These 8 point defects in crystals that contain oxygen are listed with their change in volume per atom, maximum gap near the Fermi level and maximum atomic spin moment, which we calculated with r2SCAN in VASP.

```
crystal,crystal structure,defect,change in volume (%),max. gap near the Fermi level (eV),max. spin moment of an atom (μB)
BPO4,I-4,"Sn-doped, cell of 30 atoms",6.103,5.0,0.15
MgO,rock salt,"Cu-doped, cell of 54 atoms",0.110,3.7,0.64
Sc2Si2O7,C2/m,16.7% Pb,2.465,3.3,0.27
SrHfO3,Cmcm,4.17% N,0.515,2.6,0.53
Sr2ZrTiO6,I4/m,16.7% N,2.102,1.6,0.55
MgZnO2,Cm,"Mn-doped, cell of 36 atoms",0.719,1.1,4.43
CsO,Immm,"N-doped, cell of 32 atoms",0.768,1.1,0.49
SiGeSn2O8,Immm,"P-doped, cell of 24 atoms",10.174,0.8,0.43
```

Looking at change in volume per atom, the range runs from 0.110 % for Cu-doped MgO up to 10.174 % for P-doped SiGeSn2O8. Crystals with a larger change in volume per atom tend to have a smaller maximum atomic spin moment, though not in every case. Sr2ZrTiO6 with 16.7% N breaks this: its change in volume per atom is larger than that of SrHfO3 with 4.17% N, 2.102 % against 0.515 %, yet its maximum atomic spin moment is larger, 0.55 μB against 0.53 μB.